Computed change in volume per atom and distance to the site's neighbours, cobalt-doped crystals

Calculations with EAM in LAMMPS 22 Jul 2025 gave the change in volume per atom and distance to the site's neighbours of the 13 cobalt-doped crystals in this table.

| crystal | crystal structure | defect | change in volume (%) | mean distance to neighbours (Å) |
|---|---|---|---|---|
| ZrNi2 | cubic Laves | Co-doped, cell of 24 atoms | 0.240 | 2.430 |
| ZrFe2 | cubic Laves | Co-doped, cell of 24 atoms | 0.073 | 2.445 |
| FeNi4 | I4/m | Co-doped, cell of 30 atoms | 0.062 | 2.500 |
| FeNi3 | Cu3Au type | Co-doped, cell of 32 atoms | 0.060 | 2.505 |
| Cu | hcp | Co-doped, cell of 36 atoms | −0.165 | 2.557 |
| FePd | R-3m | Co-doped, cell of 32 atoms | −0.053 | 2.657 |
| FePd3 | Cu3Au type | Co-doped, cell of 32 atoms | −0.093 | 2.704 |
| Pt | fcc | Co-doped, cell of 27 atoms | −1.120 | 2.732 |
| ZrNi5 | F-43m | Co-doped, cell of 24 atoms | 0.087 | 2.780 |
| PtMo3 | Pm-3n | Co-doped, cell of 32 atoms | −0.607 | 2.793 |
| Ta | bcc | Co-doped, cell of 32 atoms | −1.091 | 2.799 |
| Au | fcc | Co-doped, cell of 27 atoms | −1.277 | 2.833 |
| Ti | hcp | Co-doped, cell of 36 atoms | −1.175 | 2.880 |

At 0.240 %, the change in volume per atom of Co-doped ZrNi2 is the largest. At −1.277 %, that of Co-doped Au is the smallest. Where the change in volume per atom is larger, the distance to the site's neighbours tends to be smaller. Compare Co-doped ZrNi5 and Co-doped Cu: Co-doped ZrNi5 has the larger change in volume per atom (0.087 %, −0.165 %), but the larger distance to the site's neighbours (2.780 Å, 2.557 Å). Another exception follows from Co-doped PtMo3 and Co-doped Pt. Although Co-doped PtMo3 has a larger change in volume per atom (−0.607 %, against −1.120 % for Co-doped Pt), its distance to the site's neighbours is larger: 2.793 Å against 2.732 Å. The 4 crystals that contain nickel have a mean change in volume per atom of 0.112 %, the others one of −0.612 %.